Volume per atom and density of states near the Fermi level for crystals that contain platinum

The table below lists the volume per atom and density of states near the Fermi level of 11 crystals that contain platinum, calculated with r2SCAN in GPAW 26.7.0. The mean atomic mass is not a result of the calculations but follows directly from the formula.

```
crystal	volume per atom (Å³)	mean atomic mass (u)	DOS within 0.2 eV of the Fermi level (states/eV per atom)
LuPtBi (half-Heusler)	24.227	193.0	0.046
NiPtRu2Si4 (Pm)	13.572	71.0	0.171
Pt4Si3Ge (Pm)	15.498	117.2	0.223
Ag4Pt (Im-3m)	22.197	125.3	0.238
LaPt2B2C (I4/mmm)	13.537	93.8	0.345
ZrPt (Cmcm)	19.159	143.2	0.401
PtGeO2 (R-3m)	12.218	74.9	0.438
CoPtW2 (Pmm2)	14.214	155.4	0.534
MnFePt6 (P4/mmm)	14.947	160.2	0.641
TiNb2Cu6Pt (P4mm)	13.709	81.0	0.786
PtRu (WC type)	14.517	148.1	1.345
```

For volume per atom, the extremes are LuPtBi with 24.227 Å³ and PtGeO2 with 12.218 Å³. Where the mean atomic mass is higher, the volume per atom is in most cases larger too. For CoPtW2 and Pt4Si3Ge, the tendency is reversed. Although CoPtW2 has the higher mean atomic mass (155.4 u against 117.2 u), its volume per atom of 14.214 Å³ is smaller than that of Pt4Si3Ge, 15.498 Å³.